### Tungsten-doped crystals and their density of states near the Fermi level and change in volume per atom

The table lists the density of states near the Fermi level and change in volume per atom of 7 tungsten-doped crystals. We calculate all values with r2SCAN in the unnamed plane-wave code.

| crystal | crystal structure | defect | DOS within 0.4 eV of the Fermi level (states/eV per atom) | change in volume (%) |
|---|---|---|---|---|
| TaNbP2 | Cm | W-doped, cell of 36 atoms | 0.2 | -0.64 |
| NbC | rock salt | W-doped, cell of 32 atoms | 0.4 | -0.59 |
| HfTi4N5 | R-3m | W-doped, cell of 40 atoms | 0.4 | -0.87 |
| TaVC2 | P4/mmm | W-doped, cell of 32 atoms | 0.5 | -0.58 |
| TiS | NiAs type | W-doped, cell of 36 atoms | 0.6 | -0.39 |
| HfZn2 | cubic Laves | W-doped, cell of 24 atoms | 0.8 | -2.14 |
| TaV2 | cubic Laves | W-doped, cell of 24 atoms | 1.3 | -0.78 |

At -0.39 %, the change in volume per atom of W-doped TiS is the largest change in volume per atom in the table. The smallest change in volume per atom belongs to W-doped HfZn2, with -2.14 %. We find no clear connection between the change in volume per atom and the density of states near the Fermi level of these crystals.